**Calculated density of states near the Fermi level and formation energy of crystals of space group Pm that contain rhodium**

This table records the density of states near the Fermi level and formation energy calculated for 6 crystals of space group Pm that contain rhodium. VASP 6.6.1 was used with PBEsol throughout. The mean atomic mass was taken from the formula and was not calculated.

```
crystal     DOS within 0.2 eV of the Fermi level (states/eV per atom)  mean atomic mass (u)  formation energy (eV/atom)
RhRu3W2Mo2                                                        0.8                   121                      0.0250
Fe2PtRhB4                                                         0.6                    57                     −0.2703
Co6NiRh                                                           1.2                    64                      0.0486
Al5CuRh2                                                          0.3                    51                     −0.5476
MnRhB2P2                                                          0.4                    40                     −0.1658
CoRh                                                              1.4                    81                      0.0822
```

The highest density of states near the Fermi level in the table, 1.4 states/eV per atom, was found for CoRh. The lowest, 0.3 states/eV per atom, was found for Al5CuRh2. Crystals with a higher density of states near the Fermi level mostly had a higher formation energy as well. The tendency did not hold for Fe2PtRhB4 and MnRhB2P2. Fe2PtRhB4 had a density of states near the Fermi level of 0.6 states/eV per atom and a formation energy of −0.2703 eV/atom, while MnRhB2P2 had 0.4 states/eV per atom and −0.1658 eV/atom, so the higher density of states near the Fermi level came with the lower formation energy.